Using PBEsol in VASP, maximum atomic spin moment and formation energy were calculated for 13 crystals of four elements, and the table gives the results. Only the formula is needed for the mean atomic mass, so this column is not a calculated result.

```
crystal      structure  max. spin moment of an atom (μB)  formation energy (eV/atom)  mean atomic mass (u)
NaTiV2O6            Cm                              1.44                      −2.532                    27
LaAl2FeO6       P4/mmm                              3.82                      −2.476                    34
La2CrNiO6          R-3                              2.08                      −2.588                    48
Hf2VMoO8          Cmm2                              1.49                      −2.863                    53
Mn2CoNiGe2       P-6m2                              2.57                      −0.248                    62
ScZrMnCo          P4mm                              1.07                      −0.172                    63
CoRuBi2O6       P4/mmm                              1.83                      −0.905                    67
MnCoNiPd          Pmm2                              3.35                       0.036                    70
Fe2CoNi3Pd2       C2/m                              2.90                      −0.003                    70
Ta4CrW3N8         P3m1                              2.27                      −0.864                    90
Co5Pt3SiGe3       P3m1                              0.65                      −0.285                    94
CoCuPtMo9         P4mm                              0.43                       0.093                    98
CoNiPd2Pt2        P4mm                              2.02                      −0.046                   120
```

The mean atomic mass does not follow the maximum atomic spin moment in any clear way across these crystals.